Sheets that contain gallium, calculated mean nearest-neighbour distance and ionisation energy

Calculated values (PBEsol+D3, GPAW 26.7.0) of the mean nearest-neighbour distance and ionisation energy for 6 sheets that contain gallium follow.

```json
[
  {"crystal": "GaS", "form": "single layer", "mean nearest-neighbour distance (Å)": 2.342, "ionisation energy (eV)": 6.3},
  {"crystal": "GaInSeS", "form": "single layer", "mean nearest-neighbour distance (Å)": 2.489, "ionisation energy (eV)": 5.8},
  {"crystal": "Ga2TeSe", "form": "2 layers", "mean nearest-neighbour distance (Å)": 2.490, "ionisation energy (eV)": 5.3},
  {"crystal": "GaSe", "form": "single layer", "mean nearest-neighbour distance (Å)": 2.442, "ionisation energy (eV)": 5.9},
  {"crystal": "GaTe", "form": "3 layers", "mean nearest-neighbour distance (Å)": 2.536, "ionisation energy (eV)": 4.7},
  {"crystal": "GaN", "form": "single layer", "mean nearest-neighbour distance (Å)": 1.873, "ionisation energy (eV)": 5.4}
]
```

As a rule, a larger mean nearest-neighbour distance goes with a lower ionisation energy, though not in every case. The tendency fails for GaSe and GaN. Although GaSe has the larger mean nearest-neighbour distance (2.442 Å against 1.873 Å), its ionisation energy is higher (5.9 eV against 5.4 eV). Of all entries, GaTe has the largest mean nearest-neighbour distance, at 2.536 Å, and GaN the smallest, at 1.873 Å.